Data set: densities of states near the Fermi level of crystals of space group Amm2 that contain silicon

We calculate the densities of states near the Fermi level of 8 crystals of space group Amm2 that contain silicon with TPSS, running VASP, and collect the results in this table. The calculations start from structures already relaxed with r2SCAN. The mean atomic mass column needs only the formula of each crystal, not a calculation.

\begin{tabular}{lrr}
\hline
crystal & mean atomic mass (u) & DOS within 0.2 eV of the Fermi level (states/eV per atom) \\
\hline
La2InSi & 105.18 & 1.019 \\
La2SiGe & 94.63 & 0.875 \\
PdWMoSi3 & 78.41 & 0.740 \\
PtWMoSi3 & 93.19 & 0.697 \\
PdPtSi & 109.86 & 0.213 \\
TiWMoSi3 & 68.65 & 0.158 \\
WMoSi3Ge & 72.78 & 0.090 \\
Mo2Si3Ge & 58.13 & 0.087 \\
\hline
\end{tabular}

A higher density of states near the Fermi level generally goes with a higher mean atomic mass in this table. La2SiGe breaks the pattern relative to PdPtSi. Its density of states near the Fermi level is higher (0.875 states/eV per atom against 0.213 states/eV per atom), while its mean atomic mass is lower (94.63 u against 109.86 u). Averaged over the 5 crystals that contain molybdenum, the density of states near the Fermi level comes to 0.354 states/eV per atom. The other crystals give a mean of 0.702 states/eV per atom. The density of states near the Fermi level ranges from 0.087 states/eV per atom for Mo2Si3Ge to 1.019 states/eV per atom for La2InSi.

Whether all of these crystals can be made lies outside what these calculations show. Some are known only on paper.